### Data brief: shear modulus, minimum direct gap, Poisson's ratio and bulk modulus of crystals of two elements

The table lists the shear modulus, minimum direct gap, Poisson's ratio and bulk modulus of 9 crystals of two elements, calculated with r2SCAN in GPAW.

```json
[
  {"crystal": "BN (zinc blende)", "shear modulus (GPa)": 404.20, "minimum direct gap (eV)": 9.58, "Poisson's ratio": 0.117, "bulk modulus (GPa)": 392.62},
  {"crystal": "CsF (CsCl type)", "shear modulus (GPa)": 12.32, "minimum direct gap (eV)": 6.74, "Poisson's ratio": 0.331, "bulk modulus (GPa)": 32.37},
  {"crystal": "CsF (rock salt)", "shear modulus (GPa)": 10.50, "minimum direct gap (eV)": 6.23, "Poisson's ratio": 0.321, "bulk modulus (GPa)": 25.83},
  {"crystal": "CsF (zinc blende)", "shear modulus (GPa)": 1.92, "minimum direct gap (eV)": 5.70, "Poisson's ratio": 0.444, "bulk modulus (GPa)": 16.40},
  {"crystal": "KI (rock salt)", "shear modulus (GPa)": 6.71, "minimum direct gap (eV)": 4.61, "Poisson's ratio": 0.277, "bulk modulus (GPa)": 12.77},
  {"crystal": "PbCl2 (fluorite)", "shear modulus (GPa)": 12.77, "minimum direct gap (eV)": 4.45, "Poisson's ratio": 0.364, "bulk modulus (GPa)": 42.65},
  {"crystal": "Li2Te (antifluorite)", "shear modulus (GPa)": 19.59, "minimum direct gap (eV)": 3.78, "Poisson's ratio": 0.205, "bulk modulus (GPa)": 26.64},
  {"crystal": "SrSe (rock salt)", "shear modulus (GPa)": 29.88, "minimum direct gap (eV)": 3.27, "Poisson's ratio": 0.228, "bulk modulus (GPa)": 44.99},
  {"crystal": "CdTe (P6_422)", "shear modulus (GPa)": 18.56, "minimum direct gap (eV)": 0.74, "Poisson's ratio": 0.322, "bulk modulus (GPa)": 45.90}
]
```

The minimum direct gap and the shear modulus showed no evident connection across these crystals. Of all entries, BN gave the largest minimum direct gap (9.58 eV) and CdTe the smallest (0.74 eV).